This page collects calculated density of states near the Fermi level and work function for 12 films that contain nitrogen. The calculations were carried out in VASP at the PBE level. The calculations were done on structures that had previously been relaxed with PBEsol.

| crystal | crystal structure | film | DOS within 0.2 eV of the Fermi level (states/eV per atom) | work function (eV) |
|---|---|---|---|---|
| InN(110) | – | 8 Å, In at the surface | 0.23 | 4.464 |
| Sc5In5Sb4N6(11-20) | – | 8 Å, Sb at the surface | 0.33 | 4.103 |
| TaVN2(11-20) | P-6m2 | 8.5 Å | 0.37 | 4.078 |
| VMoN2(11-20) | P-6m2 | 6.9 Å | 0.57 | 3.827 |
| V2N(110) | I4_1/amd | 4.2 Å | 1.16 | 3.666 |
| HfTiN(100) | Pmn2_1 | 4.7 Å | 1.00 | 3.468 |
| Hf2CN(10-10) | P-3m1 | 11.0 Å | 0.49 | 3.380 |
| Ti2N(110) | I4_1/amd | 7.3 Å | 0.90 | 3.296 |
| Hf3C2N(001) | I4/mmm | 20.6 Å | 0.18 | 3.288 |
| HfTi4N5(001) | Immm | 15.1 Å | 0.46 | 3.024 |
| HfTi2N3(110) | I4/mmm | 8.7 Å | 0.48 | 2.424 |
| ZrTiN2(110) | P4/mmm | 11.0 Å | 0.41 | 2.384 |

The work function of InN(110), 4.464 eV, is the largest value in the table. At the other end, 2.384 eV is obtained for ZrTiN2(110). In this table, work function and density of states near the Fermi level do not appear to be related in any clear way. Ti2N(110) and Hf3C2N(001) are almost alike in work function (3.296 eV, 3.288 eV) but clearly apart in density of states near the Fermi level (0.90 states/eV per atom, 0.18 states/eV per atom).